For 20 crystals that contain hafnium, the table gives density and volume per atom. The values come from MACE-MPA-0+D3(BJ) calculations that I run in MACE. The mean atomic mass is taken from the formula, not from the calculations.

| crystal | structure | density (g/cm³) | mean atomic mass (u) | volume per atom (Å³) |
|---|---|---|---|---|
| HfTe5 | Cmcm | 7.0 | 136.08 | 32.4 |
| Zr3HfSe8 | P-3m1 | 6.1 | 90.33 | 24.4 |
| Hf4Se5S3 | Cm | 7.3 | 100.42 | 23.0 |
| ZrHf2SeS5 | P3m1 | 5.7 | 76.39 | 22.2 |
| ZrHfS4 | P-3m1 | 5.0 | 66.33 | 21.8 |
| ZrHf2S6 | P-3m1 | 5.4 | 71.17 | 21.7 |
| Zr2HfTiS6O2 | C2 | 4.0 | 52.76 | 21.7 |
| Hf2PtS6 | C2/m | 6.7 | 82.71 | 20.4 |
| Ba3Hf2SnO9 | P-3m1 | 7.9 | 68.78 | 14.5 |
| HfO2 | I4_1/amd | 8.3 | 70.16 | 14.1 |
| KYHf2O6 | Amm2 | 7.0 | 58.10 | 13.8 |
| MgHfTiPbO6 | F-43m | 7.3 | 55.39 | 12.7 |
| HfTi3O8 | C222 | 5.1 | 37.51 | 12.2 |
| HfSnO4 | P2_12_12 | 8.2 | 60.20 | 12.2 |
| HfGeSn2O8 | Imm2 | 7.3 | 51.38 | 11.7 |
| HfTiO4 | P2_1/c | 7.0 | 48.39 | 11.5 |
| Zr3HfO8 | C2/c | 7.0 | 48.35 | 11.4 |
| Hf3SnO8 | P-43m | 9.8 | 65.18 | 11.1 |
| HfSn2O6 | I4/mmm | 8.7 | 56.88 | 10.8 |
| SrHfAl2O6 | R32 | 6.7 | 41.61 | 10.3 |

HfTe5 has the largest volume per atom in the table, 32.4 Å³, and SrHfAl2O6 the smallest, 10.3 Å³. As a rule, though not a strict one, a crystal with a larger volume per atom also has a higher mean atomic mass. Compare HfTi3O8 with HfSn2O6. The volume per atom is 12.2 Å³ for HfTi3O8 and 10.8 Å³ for HfSn2O6. The mean atomic mass is 37.51 u and 56.88 u. So HfTi3O8 has the larger volume per atom and yet the lower mean atomic mass. Of the crystals in the table, 13 contain oxygen. Their mean volume per atom is 12.9 Å³, against 23.7 Å³ for the others. These calculations do not show whether all of these crystals can be made, and some of them exist only on paper.